Maximum atomic spin moments for a set of crystals that contain oxygen

This table gives the maximum atomic spin moments for 15 crystals that contain oxygen. The values come from calculations with r2SCAN, done in VASP 6.6.1. All structures had first been relaxed with PBE+U. The mean atomic mass is not a result of the calculations. It follows from the formula.

| crystal | structure | max. spin moment of an atom (μB) | mean atomic mass (u) |
|---|---|---|---|
| La2CoNiO6 | R-3 | 1.50 | 49.14 |
| BaInCo4O7 | Cmc2_1 | 2.73 | 46.14 |
| MnNi2Cu3O6 | P-3m1 | 3.88 | 38.25 |
| K2Ni3PdO6 | C2/m | 0.07 | 38.06 |
| BaMn2As2O10 | Fddd | 3.37 | 37.14 |
| NaMn2SbO6 | P4mm | 2.87 | 35.06 |
| CaV4CdO8 | Pmmn | 1.75 | 34.59 |
| Li4CoAg2O4 | P4_2/nmc | 2.60 | 33.31 |
| NaZrMnO4 | Imma | 3.75 | 33.31 |
| K14MnNiO9 | P3 | 4.39 | 32.20 |
| Ca4Cr3MoO12 | P1 | 2.71 | 30.21 |
| Ca2NiO3F | P4/nmm | 0.91 | 29.41 |
| Li5MnCr4O10 | R-3m | 3.82 | 22.88 |
| Na3CoP2O8 | C2/c | 3.10 | 22.70 |
| Li4V5O12 | P-3 | 1.73 | 22.59 |

The maximum atomic spin moment does not follow the mean atomic mass in any clear way in this table. The maximum atomic spin moment of K14MnNiO9 is 4.39 μB, the largest in the table. The maximum atomic spin moment of K2Ni3PdO6 is 0.07 μB, the smallest. If only the 6 crystals that contain manganese are counted, the mean maximum atomic spin moment is 3.68 μB. The other crystals give a mean of 1.90 μB. Li5MnCr4O10 and Li4V5O12 have nearly the same mean atomic mass, 22.88 u and 22.59 u. Their maximum atomic spin moment differs clearly, 3.82 μB against 1.73 μB.